### Calculated formation energy, net spin moment per atom and volume per atom of crystals of space group I4_1/a

Calculations with PBE in VASP 6.6.1 gave the formation energy, net spin moment per atom and volume per atom shown below for 11 crystals of space group I4_1/a. The mean atomic mass is not a calculated result. It follows from the chemical formula.

| crystal | formation energy (eV/atom) | net moment per atom (μB) | volume per atom (Å³) | mean atomic mass (u) |
|---|---|---|---|---|
| MgNi2O4 | −1.34 | 0.29 | 10.21 | 29.38 |
| CaNi2O4 | −1.39 | 0.29 | 11.68 | 31.64 |
| MnZnF4 | −2.29 | 0.83 | 12.20 | 32.72 |
| Co4SiP8 | −0.24 | 0.00 | 14.16 | 39.35 |
| Mn4GaP8 | −0.15 | 0.05 | 14.81 | 41.33 |
| Co4SnP8 | −0.10 | 0.00 | 15.37 | 46.33 |
| Mn4GeP8 | −0.11 | 0.32 | 15.83 | 41.55 |
| Y5Mn2Fe8 | −0.02 | 0.97 | 15.91 | 66.74 |
| KCoO4 | −0.72 | 0.33 | 16.96 | 27.00 |
| Ni4SiAs8 | −0.06 | 0.00 | 17.11 | 66.33 |
| KRuO4 | −1.19 | 0.17 | 18.06 | 34.03 |

In this table, the mean atomic mass and the net spin moment per atom show no clear relation. Y5Mn2Fe8 and Ni4SiAs8 have nearly the same mean atomic mass (66.74 u and 66.33 u) but clearly different net spin moments per atom (0.97 μB and 0.00 μB).